**Computed formation energy and volume per atom across crystals of three elements**

For each of 18 crystals of three elements, the table gives the formation energy and volume per atom as calculated with SevenNet-0+D3(BJ) in SevenNet.

```
crystal            formation energy (eV/atom)  volume per atom (Å³)
Hg4Te3Se (P-43m)                       -0.119                 33.91
Ga3AlAs4 (Cm)                          -0.343                 22.91
GaInSe2 (P-6m2)                        -0.525                 27.31
Mo2TeSe3 (P-6m2)                       -0.620                 21.25
BiSI (Pnma)                            -0.664                 29.85
Li3PS4 (I-42m)                         -1.030                 18.52
Zr3HfSe8 (I-42m)                       -1.216                 23.11
LiBiO2 (I4_1/amd)                      -1.508                 13.03
KSbO3 (R-3)                            -1.771                 15.56
AlBiO3 (P3m1)                          -1.844                 13.13
Sc6GaN7 (Immm)                         -1.862                 10.92
LiScBr4 (Cmmm)                         -1.894                 26.70
TiPbO4 (Cmmm)                          -1.961                 12.30
AlGa3O6 (R3)                           -2.236                  9.56
In2Si2O7 (Fd-3m)                       -2.267                  9.72
Si2SnO6 (C222)                         -2.339                 16.28
Al3InO6 (Pc)                           -2.671                  9.24
BaAl2O4 (P6_322)                       -3.148                 15.08
```

Values of volume per atom range from 9.24 Å³ for Al3InO6 to 33.91 Å³ for Hg4Te3Se. Where the volume per atom is larger, the formation energy is mostly higher too. Si2SnO6 and Sc6GaN7 run against this: Si2SnO6 has the larger volume per atom (16.28 Å³ against 10.92 Å³), yet its formation energy is lower, -2.339 eV/atom against -1.862 eV/atom. The mean volume per atom is 12.66 Å³ over the 9 crystals that contain oxygen and 23.83 Å³ over the remainder.